Crystals of four elements: net spin moment per atom and volume per atom

For 10 crystals of four elements the calculated net spin moment per atom and volume per atom are given below. The calculations used PBE and were run in VASP 6.6.1.

```
crystal      structure  net moment per atom (μB)  volume per atom (Å³)
SrNiAu2As       P4/nmm                      0.00                 21.01
ZrHfMo2O8         C222                      0.30                 13.74
Al6Co2RhIr3      P-3m1                      0.03                 13.09
Cr3NiB2C          Cmcm                      0.00                  8.53
EuLu3Cd2Hg2      P-4m2                      0.88                 25.76
Cs2MnSnTe4        Fddd                      0.62                 44.15
Mg2FeIr5B2      P4/mbm                      0.00                 13.05
K2ZrNiO4         F-43m                      0.26                 21.94
SrCo3Rh3As4      P-6m2                      0.07                 15.15
Mg2BeCo5B2      P4/mbm                      0.00                 10.12
```

Among the 3 crystals that contain boron, the mean net spin moment per atom is 0.00 μB, compared with 0.31 μB for the remaining ones. There is a tendency for volume per atom and net spin moment per atom to go up together, with some exceptions. SrNiAu2As and Al6Co2RhIr3 go against this tendency. SrNiAu2As has the larger volume per atom (21.01 Å³ against 13.09 Å³), yet its net spin moment per atom is smaller (0.00 μB against 0.03 μB). Measured volumes are usually slightly smaller than those from PBE, so the calculated densities tend to be slightly too low.